For 20 films with (100) faces, the surface energy, work function and density of states near the Fermi level were calculated with PBE. The calculations were run in GPAW 26.7.0, and the results are collected in the table.

| crystal | crystal structure | film | surface energy (J/m²) | work function (eV) | DOS within 0.2 eV of the Fermi level (states/eV per atom) |
|---|---|---|---|---|---|
| PdPt5Si3(100) | C2 | 6.1 Å | 1.28 | 5.078 | 0.286 |
| AlCu(100) | C2/m | 8.6 Å | 0.81 | 4.408 | 0.301 |
| Al2Cd(100) | I4/mmm | 7.6 Å | 0.68 | 4.022 | 0.386 |
| Al4CuIr(100) | I422 | 6.1 Å | 1.48 | 4.332 | 0.401 |
| SiSn(100) | I-4m2 | 8.0 Å | 0.58 | 4.250 | 0.436 |
| GaBi(100) | P4/nmm | 7.0 Å | 0.41 | 4.256 | 0.555 |
| YGa2Pt2(100) | I4/mmm | 4.1 Å | 1.16 | 4.088 | 0.586 |
| Mn2SiGe(100) | P2_1 | 4.6 Å | 1.46 | 4.369 | 0.648 |
| NbMnGe4(100) | C2/m | 8.4 Å | 0.90 | 4.452 | 0.677 |
| TiGa3(100) | I4/mmm | 9.5 Å | 1.42 | 4.355 | 0.728 |
| TiSi(100) | Cmmm | 7.3 Å | 1.56 | 3.904 | 0.732 |
| TaNbCN(100) | Imm2 | 4.5 Å | 2.79 | 4.013 | 0.752 |
| CoPtGe2(100) | Pmn2_1 | 7.2 Å | 1.45 | 4.611 | 0.757 |
| CoWP(100) | Pnma | 11.6 Å | 2.85 | 4.941 | 0.787 |
| PtMo(100) | Pmma | 11.2 Å | 2.28 | 5.044 | 0.984 |
| CoNiPt(100) | Imm2 | 4.0 Å | 2.12 | 4.718 | 1.261 |
| Co2NiIr(100) | P2_1/m | 15.4 Å | 2.55 | 4.712 | 1.284 |
| TiVGe2(100) | Immm | 3.6 Å | 1.71 | 3.677 | 1.363 |
| HfW(100) | Cmmm | 10.0 Å | 2.26 | 3.674 | 1.365 |
| TiPt(100) | Pmma | 4.6 Å | 1.73 | 4.473 | 1.559 |

A tendency can be seen for the surface energy to be higher in crystals whose density of states near the Fermi level is higher. An exception is found for TiVGe2(100) and TaNbCN(100): the density of states near the Fermi level of TiVGe2(100) is higher (1.363 states/eV per atom against 0.752 states/eV per atom), yet its surface energy is lower (1.71 J/m² against 2.79 J/m²). For TiPt(100) and CoWP(100), too, the tendency does not hold. The density of states near the Fermi level of TiPt(100) is higher (1.559 states/eV per atom against 0.787 states/eV per atom), but a surface energy of 1.73 J/m² is calculated for TiPt(100), which is lower than the 2.85 J/m² obtained for CoWP(100).